With PBEsol in the unnamed plane-wave code, we calculate the maximum zone-centre phonon frequency without LO shift, elastic constant C12, band gap and Debye temperature of 11 crystals that contain selenium and list them below. Measured band gaps are usually larger than those that PBEsol gives.

| crystal | structure | max. phonon at Γ, no LO shift (cm⁻¹) | C12 (GPa) | band gap (eV) | elastic Debye temperature (K) |
|---|---|---|---|---|---|
| Nb4Se3S | P-6m2 | 376.53 | 101.26 | 0.00 | 437.0 |
| Sc2TeSe | R-3m | 256.96 | 51.22 | 0.00 | 306.1 |
| Mg2SiGeSe6 | R3 | 339.05 | 54.30 | 0.27 | 282.5 |
| Zn3CdSe2S2 | P3m1 | 330.86 | 50.77 | 1.24 | 270.6 |
| Zn3Cd2SeS4 | I-4m2 | 313.01 | 36.15 | 1.21 | 268.7 |
| Zn3Cd3Se2S4 | P3m1 | 329.50 | 50.09 | 1.11 | 248.7 |
| Zn2TeSe | I-42d | 213.33 | 45.68 | 1.16 | 246.4 |
| LiTa2AgSe6 | R3 | 297.83 | 46.40 | 0.47 | 191.4 |
| CdPbTeSe | R3m | 130.99 | 40.30 | 0.00 | 183.7 |
| HgCdSe2 | P3m1 | 180.30 | 45.18 | 0.00 | 157.7 |
| Hg5Se2S3 | I-4m2 | 258.03 | 35.94 | 0.00 | 155.8 |

Nb4Se3S has the highest elastic constant C12 in the table, 101.26 GPa, and Hg5Se2S3 has the lowest elastic constant C12, 35.94 GPa. On the whole, the crystals with the higher Debye temperature also have the higher elastic constant C12. Compare Zn3Cd2SeS4 and LiTa2AgSe6. The Debye temperature of Zn3Cd2SeS4 is higher, 268.7 K against 191.4 K, but its elastic constant C12 is lower: 36.15 GPa against 46.40 GPa.